Crystals that contain chlorine: density, mean nearest-neighbour distance and band gap

Below are the density, mean nearest-neighbour distance and band gap of 8 crystals that contain chlorine. Each value was computed with LDA in SIESTA 5.4.2.

<table>
<tr><th>crystal</th><th>structure</th><th>density (g/cm³)</th><th>mean nearest-neighbour distance (Å)</th><th>band gap (eV)</th></tr>
<tr><td>CsHgCl3</td><td>cubic perovskite</td><td>5.1</td><td>2.83</td><td>0.0</td></tr>
<tr><td>HfCl</td><td>R-3m</td><td>8.8</td><td>2.57</td><td>0.0</td></tr>
<tr><td>GeSnCl2O2</td><td>P4mm</td><td>5.2</td><td>2.38</td><td>0.0</td></tr>
<tr><td>CuBiSCl2</td><td>Cmcm</td><td>6.2</td><td>2.51</td><td>0.7</td></tr>
<tr><td>LiAlNCl</td><td>R3m</td><td>3.0</td><td>2.12</td><td>4.1</td></tr>
<tr><td>CsCl</td><td>CsCl type</td><td>4.5</td><td>3.44</td><td>5.3</td></tr>
<tr><td>Li3BrCl2</td><td>Immm</td><td>2.8</td><td>2.51</td><td>5.6</td></tr>
<tr><td>LiCl</td><td>wurtzite</td><td>1.8</td><td>2.33</td><td>5.8</td></tr>
</table>

Of the crystals listed, HfCl has the highest density, 8.8 g/cm³, and LiCl has the lowest, 1.8 g/cm³. In most of the table, where the band gap is larger, the density is lower. Compare CuBiSCl2 (band gap 0.7 eV, density 6.2 g/cm³) with CsHgCl3 (band gap 0.0 eV, density 5.1 g/cm³). The band gap is larger for CuBiSCl2, but the density is higher, contrary to the tendency. The 3 crystals that contain lithium have a mean density of 2.5 g/cm³. For the others the mean is 6.0 g/cm³.

Volumes calculated with LDA are usually slightly smaller than measured ones. The densities are correspondingly slightly too high. Such calculations leave open whether all these crystals can be made. Several of them exist only on paper.